**Computed effective electron mass, volume per atom and band gap across crystals that contain phosphorus**

For 12 crystals that contain phosphorus, the effective electron mass, volume per atom and band gap were calculated with r2SCAN using VASP 6.6.1. The results are given below.

```
crystal             electron mass (mₑ)  volume per atom (Å³)  band gap (eV)
BaPbPBr (Pmm2)                     0.6                 44.70            0.4
In3AsP2 (Cc)                       0.1                 26.62            0.7
In4CdP4S (R3m)                     0.1                 25.71            0.9
ZnP2C (I-42d)                      0.6                 23.96            1.0
GaIn4P5 (Imm2)                     0.1                 24.55            1.1
CdP4 (P4_12_12)                    0.9                 20.62            1.3
Zr2As3PS12 (Pm)                    0.9                 26.87            1.4
AlGaIn3P5 (C222_1)                 0.1                 23.46            1.6
Mg2PCl (P-6m2)                     0.3                 22.49            1.7
Al2InAsP2 (P3m1)                   0.3                 22.94            1.7
CsCdP3O6 (R3)                      0.9                 17.47            3.7
InPO4 (P3_121)                     0.5                 13.74            3.8
```

Of the crystals listed, BaPbPBr has the largest volume per atom (44.70 Å³) and InPO4 the smallest volume per atom (13.74 Å³). Where the band gap is larger, the volume per atom is usually smaller. The tendency does not hold for Zr2As3PS12 and ZnP2C. The band gap of Zr2As3PS12 is larger, 1.4 eV against 1.0 eV, but its volume per atom, 26.87 Å³, is larger than that of ZnP2C, 23.96 Å³.